Calculated minimum direct gaps are given for 12 crystals with the rock-salt structure. The calculations used G0W0@LDA and were run in ABINIT 10.8.3. The crystal structures had been relaxed with PBEsol before these calculations. Mean atomic masses in the table are derived from the formulae, not from the calculations.

```json
[
  {"crystal": "BaO", "minimum direct gap (eV)": 3.38, "mean atomic mass (u)": 76.7},
  {"crystal": "LiF", "minimum direct gap (eV)": 13.99, "mean atomic mass (u)": 13.0},
  {"crystal": "CsF", "minimum direct gap (eV)": 8.82, "mean atomic mass (u)": 76.0},
  {"crystal": "KH", "minimum direct gap (eV)": 5.90, "mean atomic mass (u)": 20.1},
  {"crystal": "TlBr", "minimum direct gap (eV)": 3.13, "mean atomic mass (u)": 142.1},
  {"crystal": "BaTe", "minimum direct gap (eV)": 2.76, "mean atomic mass (u)": 132.5},
  {"crystal": "CsCl", "minimum direct gap (eV)": 7.63, "mean atomic mass (u)": 84.2},
  {"crystal": "CaO", "minimum direct gap (eV)": 6.54, "mean atomic mass (u)": 28.0},
  {"crystal": "NaI", "minimum direct gap (eV)": 5.67, "mean atomic mass (u)": 74.9},
  {"crystal": "LiI", "minimum direct gap (eV)": 6.17, "mean atomic mass (u)": 66.9},
  {"crystal": "PbTe", "minimum direct gap (eV)": 0.91, "mean atomic mass (u)": 167.4},
  {"crystal": "KF", "minimum direct gap (eV)": 10.20, "mean atomic mass (u)": 29.0}
]
```

The mean atomic mass and the minimum direct gap broadly move in opposite directions: a higher mean atomic mass usually comes with a smaller minimum direct gap. A counterexample is CsF against KH: its mean atomic mass is higher (76.0 u against 20.1 u), but its minimum direct gap of 8.82 eV is larger than the 5.90 eV of KH. LiF has the largest minimum direct gap in this set (13.99 eV). The smallest value is that of PbTe (0.91 eV). The mean minimum direct gap is 11.00 eV over the 3 crystals that contain fluorine and 4.68 eV over all other entries. The mean atomic mass of BaO (76.7 u) is close to that of CsF (76.0 u), while their minimum direct gaps differ markedly: 3.38 eV against 8.82 eV.